# Crystals of space group Cmmm: mean nearest-neighbour distance, Fermi velocity and density of states near the Fermi level

Calculations with LAK in VASP 6.6.1 supply the mean nearest-neighbour distance, Fermi velocity and density of states near the Fermi level of the 20 crystals of space group Cmmm shown below.

| crystal | mean nearest-neighbour distance (Å) | mean Fermi velocity (×10⁵ m/s) | DOS within 0.2 eV of the Fermi level (states/eV per atom) |
|---|---|---|---|
| TiAl3 | 2.75 | 5.1 | 0.49 |
| TaAl3 | 2.74 | 6.0 | 0.44 |
| TiMo | 2.71 | 4.3 | 1.17 |
| TaW | 2.81 | 6.0 | 0.77 |
| TaW3 | 2.75 | 7.0 | 0.37 |
| TaSi | 2.60 | 8.9 | 0.38 |
| TiCo2Mo | 2.63 | 3.4 | 1.01 |
| HfSi | 2.71 | 5.7 | 0.42 |
| Ta3Ga | 2.81 | 4.4 | 0.72 |
| NbCo2Mo | 2.68 | 4.2 | 0.92 |
| ZrSi | 2.74 | 5.0 | 0.39 |
| NbSi | 2.61 | 8.0 | 0.47 |
| TaCo2Mo | 2.68 | 4.1 | 0.89 |
| VAl | 2.67 | 4.0 | 0.61 |
| NbV | 2.69 | 4.1 | 1.51 |
| VMo | 2.65 | 4.8 | 0.95 |
| V3Ga | 2.60 | 3.2 | 0.87 |
| NbAl3 | 2.74 | 5.7 | 0.46 |
| TiNbSi2 | 2.59 | 4.7 | 0.44 |
| TiTaSi2 | 2.59 | 4.7 | 0.47 |

As a rule, the Fermi velocity and the density of states near the Fermi level move in opposite directions in this table, although individual crystals may depart from this. The tendency does not hold for TaW and TiNbSi2. With a Fermi velocity of 6.0 ×10⁵ m/s, TaW lies above TiNbSi2 at 4.7 ×10⁵ m/s, yet the density of states near the Fermi level of TaW is higher, with 0.77 states/eV per atom against 0.44 states/eV per atom.